**Calculation record: work function and density of states near the Fermi level of films with (001) faces**

The following table holds the work function and density of states near the Fermi level of 12 films with (001) faces. The values come from calculations in Quantum ESPRESSO 7.5 with optB88-vdW. Before these calculations, all structures had been relaxed with PBEsol.

| crystal | film | work function (eV) | DOS within 0.2 eV of the Fermi level (states/eV per atom) |
|---|---|---|---|
| Pd2Pt4Mo3(001) | 12 Å, Pd at the surface | 5.339 | 0.926 |
| Ag2Pt4Mo3(001) | 12 Å, Ag at the surface | 4.902 | 0.761 |
| LiTiO2(001) | 8 Å, Ti at the surface | 2.655 | 0.237 |
| Ta3Si5Ge(001) | 13 Å, Si at the surface | 4.431 | 0.647 |
| Ni2Pt4Mo3(001) | 12 Å, Ni at the surface | 5.293 | 1.033 |
| Pt2SiGe(001) | 7 Å, Ge at the surface | 5.005 | 0.363 |
| Ta3Pt2Si3Ge(001) | 13 Å, Pt at the surface | 5.092 | 0.540 |
| AuSn4(001) | 10 Å, Sn at the surface | 4.569 | 0.456 |
| Li2TiInO4(001) | 8 Å, In at the surface | 3.931 | 0.218 |
| Pt4Si2GePb(001) | 7 Å, Pb at the surface | 4.541 | 0.396 |
| Pt2Mo(001) | 12 Å, Pt at the surface | 5.706 | 0.852 |
| Mg2Ag(001) | 10 Å, Mg at the surface | 3.538 | 0.328 |

As a tendency, the crystals with the higher densities of states near the Fermi level also have the larger work functions. Ta3Si5Ge(001) and Pt2SiGe(001) depart from this tendency. The density of states near the Fermi level of Ta3Si5Ge(001) is higher (0.647 states/eV per atom against 0.363 states/eV per atom), but its work function is smaller (4.431 eV against 5.005 eV). Of all entries, Pt2Mo(001) has the largest work function (5.706 eV) and LiTiO2(001) the smallest work function (2.655 eV).